For 14 silicon-doped crystals I calculated the substitution energy, distance to the site's neighbours and density of states near the Fermi level with PBE in VASP 6.6.1. The results are in the table that follows.

| crystal | crystal structure | defect | substitution energy (eV) | mean distance to neighbours (Å) | DOS within 0.4 eV of the Fermi level (states/eV per atom) |
|---|---|---|---|---|---|
| AlB4PN4 | R3m | Si-doped, cell of 40 atoms | 4.31 | 1.7070 | 0.082 |
| In2SbP | R3m | Si-doped, cell of 28 atoms | 1.31 | 2.4575 | 0.135 |
| HfC | rock salt | Si-doped, cell of 54 atoms | 3.06 | 2.4831 | 0.151 |
| LiBe2GePb | P4/nmm | Si-doped, cell of 30 atoms | -0.01 | 2.3424 | 0.185 |
| TaAlB4 | Pmmm | Si-doped, cell of 24 atoms | 2.12 | 2.4351 | 0.200 |
| Li2Mg3As2S | P4/mmm | Si-doped, cell of 32 atoms | 1.90 | 2.7616 | 0.214 |
| Al3Pd4Ge | R3 | Si-doped, cell of 32 atoms | -0.32 | 2.8019 | 0.219 |
| Al2Cu | CdI2 type | Si-doped, cell of 27 atoms | 0.46 | 2.7641 | 0.272 |
| YCuAs2 | P4/nmm | Si-doped, cell of 32 atoms | 1.01 | 2.4031 | 0.291 |
| Ca3Hg3As2P | P3 | Si-doped, cell of 27 atoms | 0.85 | 3.0567 | 0.346 |
| NbAl6Mo | P4/mmm | Si-doped, cell of 32 atoms | 0.37 | 2.7340 | 0.360 |
| Cu3AsSe4 | I-42m | Si-doped, cell of 32 atoms | -1.14 | 2.3473 | 0.427 |
| Ta3Sb | Pm-3n | Si-doped, cell of 32 atoms | -0.62 | 2.8852 | 0.523 |
| Al2Co | P2/m | Si-doped, cell of 24 atoms | -0.01 | 2.6513 | 0.537 |

No crystal in the table exceeds Si-doped Al2Co in density of states near the Fermi level (0.537 states/eV per atom), and none falls below Si-doped AlB4PN4 (0.082 states/eV per atom). In general, a higher substitution energy goes with a lower density of states near the Fermi level in this set, with some exceptions. An example against the trend: Si-doped YCuAs2 has a higher substitution energy than Si-doped LiBe2GePb, 1.01 eV compared with -0.01 eV, and still a higher density of states near the Fermi level, 0.291 states/eV per atom compared with 0.185 states/eV per atom. All defects here are neutral. Their energies refer to atoms exchanged with the pure elements.